**Calculated basal-plane product of resistivity and mean free path, bulk modulus and Poisson's ratio for crystals that contain tin**

Here you find calculated basal-plane product of resistivity and mean free path, bulk modulus and Poisson's ratio for 8 crystals that contain tin. The method is r2SCAN, and the program is the unnamed code.

| crystal | basal-plane product of resistivity and mean free path (×10⁻¹⁶ Ω m²) | bulk modulus (GPa) | Poisson's ratio |
|---|---|---|---|
| YTiSn (P4/nmm) | 19.129 | 81.1 | 0.2748 |
| InAuPdSn (P3m1) | 8.592 | 100.9 | 0.4022 |
| CuAg2Sn (I-4m2) | 12.565 | 96.1 | 0.4046 |
| AuSn (NiAs type) | 10.482 | 85.9 | 0.3778 |
| PdPtSn2 (P-3m1) | 8.133 | 128.5 | 0.3607 |
| NiPdSn2 (P-3m1) | 7.575 | 121.4 | 0.3410 |
| Ag2AuSn (P-6m2) | 8.552 | 85.2 | 0.4537 |
| NiAgSn2 (P-3m1) | 9.631 | 88.8 | 0.3164 |

Crystals with a higher bulk modulus tend to have a smaller basal-plane product of resistivity and mean free path. Take CuAg2Sn and Ag2AuSn. The bulk modulus of CuAg2Sn is higher (96.1 GPa vs. 85.2 GPa), but its basal-plane product of resistivity and mean free path is larger (12.565 ×10⁻¹⁶ Ω m² vs. 8.552 ×10⁻¹⁶ Ω m²). This goes against the trend. Of all crystals in the table, YTiSn has the largest basal-plane product of resistivity and mean free path (19.129 ×10⁻¹⁶ Ω m²). NiPdSn2 has the smallest basal-plane product of resistivity and mean free path (7.575 ×10⁻¹⁶ Ω m²). The mean basal-plane product of resistivity and mean free path is 8.100 ×10⁻¹⁶ Ω m² for the 3 crystals that contain palladium. It is 12.072 ×10⁻¹⁶ Ω m² for the remaining crystals.